Films with (11-20) faces: density of states near the Fermi level, work function and maximum atomic spin moment

Below are 10 films with (11-20) faces with their density of states near the Fermi level, work function and maximum atomic spin moment, calculated with PBE using VASP. Before the calculations, each structure was relaxed with PBEsol.

| crystal | crystal structure | film | DOS within 0.2 eV of the Fermi level (states/eV per atom) | work function (eV) | max. spin moment of an atom (μB) |
|---|---|---|---|---|---|
| KTiSe2(11-20) | R3m | 5.6 Å | 0.35 | 3.196 | 0.484 |
| MnPtSb2(11-20) | – | 8 Å, Pt at the surface | 0.61 | 4.849 | 2.435 |
| MnSb(11-20) | – | 8 Å, Mn at the surface | 0.65 | 4.270 | 3.378 |
| AlCo2Cu3(11-20) | – | 7 Å, Al at the surface | 0.81 | 4.253 | 1.382 |
| ZnCoTe2(11-20) | R3m | 6.2 Å | 0.82 | 4.879 | 1.592 |
| Co3Ge2(11-20) | P-6m2 | 7.7 Å | 1.02 | 4.792 | 0.965 |
| NiCu(11-20) | WC type | 8.6 Å | 1.06 | 4.532 | 0.414 |
| FeCo(11-20) | R-3m | 7.5 Å | 1.17 | 4.105 | 2.902 |
| CoRh(11-20) | R-3m | 9.1 Å | 1.49 | 4.464 | 1.941 |
| NiPd(11-20) | R-3m | 5.3 Å | 1.68 | 4.689 | 0.935 |

The density of states near the Fermi level and the work function show no clear relation in this table.